Elastic constant C11, formation energy and elastic constant C12 of crystals of space group Pm-3m

Listed below are 9 crystals of space group Pm-3m with their elastic constant C11, formation energy and elastic constant C12, as calculated with SevenNet-l3i5 in SevenNet 0.13.0.

```
crystal   C11 (GPa)  formation energy (eV/atom)  C12 (GPa)
Ta4CN3          595                     -0.8390      219.8
V4CN3           560                     -0.8729      194.8
Nb4CN3          544                     -0.8242      163.3
Y4PSe3          191                     -1.7766       31.2
MgSc3O          139                     -1.3517       81.9
CoRu3Si8        136                     -0.3655      151.3
Mg3SnO          125                     -1.0709       68.7
Mg3ZnSe4        107                     -1.0126       47.1
La3GaO           91                     -1.4260       46.4
```

CoRu3Si8 showed the highest formation energy in the table (-0.3655 eV/atom), while the lowest formation energy, -1.7766 eV/atom, was found for Y4PSe3. Crystals with a higher elastic constant C12 tended to have a higher formation energy as well. The tendency did not hold for Ta4CN3 and CoRu3Si8. With a higher elastic constant C12 (219.8 GPa against 151.3 GPa), Ta4CN3 nevertheless had the lower formation energy of the two (-0.8390 eV/atom against -0.3655 eV/atom). The formation energy changed direction along V4CN3 -0.8729 eV/atom, Nb4CN3 -0.8242 eV/atom, Ta4CN3 -0.8390 eV/atom, in which only one element changed, moving down its group.